# A table of shear modulus, elastic constant C44 and elastic constant C12 for crystals that contain fluorine

Here we collect the shear modulus, elastic constant C44 and elastic constant C12 of 10 crystals that contain fluorine. Every value was calculated with SevenNet-l3i5, using SevenNet.

| crystal | shear modulus (GPa) | C44 (GPa) | C12 (GPa) |
|---|---|---|---|
| LiMgF3 (cubic perovskite) | 39 | 31 | 29 |
| Cs2AuF4 (I4/mmm) | 8 | 6 | 17 |
| CsHgF3 (cubic perovskite) | 16 | 13 | 35 |
| NaNb4O5F (P4/mmm) | 57 | 24 | 86 |
| Cs4NbPtF12 (P-3m1) | 4 | 2 | 12 |
| KMgF3 (cubic perovskite) | 43 | 43 | 38 |
| Sr2Ti2P2OF2 (I4/mmm) | 38 | 34 | 53 |
| Li2ZnCdF6 (R3) | 26 | 25 | 42 |
| Mg2SnPF3 (P4/mmm) | 32 | 18 | 24 |
| RbKCd2F6 (Fm-3m) | 23 | 16 | 31 |

A higher shear modulus mostly goes with a higher elastic constant C44 here, although the trend is not strict. Not all crystals follow this pattern. The shear modulus is higher for NaNb4O5F (57 GPa) than for Sr2Ti2P2OF2 (38 GPa), whereas the elastic constant C44 of NaNb4O5F (24 GPa) is lower than that of Sr2Ti2P2OF2 (34 GPa). The shear modulus ranges from 4 GPa for Cs4NbPtF12 up to 57 GPa for NaNb4O5F. The mean shear modulus is 9 GPa among the 3 crystals that contain caesium, compared with 37 GPa among the rest.